## Density, maximum zone-centre phonon frequency without LO shift and volume per atom of crystals of four elements

In this section I turn to 10 crystals of four elements. Their density, maximum zone-centre phonon frequency without LO shift and volume per atom, as listed below, come from calculations with MACE-MPA-0 that I carried out in MACE 0.3.16.

| crystal | density (g/cm³) | max. phonon at Γ, no LO shift (cm⁻¹) | volume per atom (Å³) |
|---|---|---|---|
| CuAgPdSn (F-43m) | 9.79 | 152 | 16.812 |
| ScTaPb2O6 (Amm2) | 8.55 | 710 | 14.295 |
| Nd2HgSiO6 (P4/mmm) | 7.79 | 982 | 13.066 |
| HgGeH2O4 (Pmc2_1) | 6.86 | 2959 | 10.262 |
| ScIn2BN4 (C2/m) | 6.31 | 644 | 11.231 |
| SrPtTeO6 (P312) | 6.30 | 610 | 14.828 |
| Sr2CuTeO6 (Fm-3m) | 5.90 | 656 | 13.010 |
| CsLuBr2Cl2 (R3m) | 4.36 | 235 | 34.166 |
| Ca2ZrTiO6 (Pmm2) | 3.66 | 731 | 14.311 |
| KMgScH6 (P-6m2) | 2.06 | 1252 | 10.246 |

A larger volume per atom goes, in most cases, with a lower maximum zone-centre phonon frequency without LO shift. I note an exception in Ca2ZrTiO6 and ScIn2BN4. Although Ca2ZrTiO6 has a larger volume per atom (14.311 Å³) than ScIn2BN4 (11.231 Å³), its maximum zone-centre phonon frequency without LO shift of 731 cm⁻¹ is higher than the 644 cm⁻¹ found for ScIn2BN4. Similar volumes per atom do not imply similar maximum zone-centre phonon frequencies without LO shift, as HgGeH2O4 and KMgScH6 show: 10.262 Å³ and 10.246 Å³ in volume per atom, but 2959 cm⁻¹ and 1252 cm⁻¹ in maximum zone-centre phonon frequency without LO shift. The maximum zone-centre phonon frequency without LO shift ranges from 152 cm⁻¹ for CuAgPdSn to 2959 cm⁻¹ for HgGeH2O4.